Set: 6 crystals that contain magnesium. Quantities: maximum atomic spin moment and band gap. Source: r2SCAN+rVV10 calculations in the unnamed plane-wave code. The input structures had been relaxed with PBEsol first. The mean atomic mass is not a calculated result. It follows from the formula.

```
crystal               max. spin moment of an atom (μB)  mean atomic mass (u)  band gap (eV)
MgMnC2O6 (R-3)                                   4.257                    20          3.403
Mg2MnS3 (I-4m2)                                  4.041                    33          2.865
MgMnGe (P4/nmm)                                  2.661                    51          0.000
MgCoO2 (Pmn2_1)                                  2.415                    29          0.866
Mg2CoIr5B2 (P4/mbm)                              2.245                   109          0.000
Mg4CoNiIr10B4 (P4/m)                             2.241                   109          0.000
```

In most cases, where the maximum atomic spin moment is larger, the band gap is larger. MgMnGe goes against this. Its maximum atomic spin moment is larger than that of MgCoO2 (2.661 μB against 2.415 μB). Yet its band gap is smaller (0.000 eV against 0.866 eV). Of all entries, MgMnC2O6 shows the largest maximum atomic spin moment, 4.257 μB. At the other end is Mg4CoNiIr10B4, with 2.241 μB. Split the table by whether the crystals contain manganese. The 3 that do have a mean maximum atomic spin moment of 3.653 μB. The others have 2.300 μB.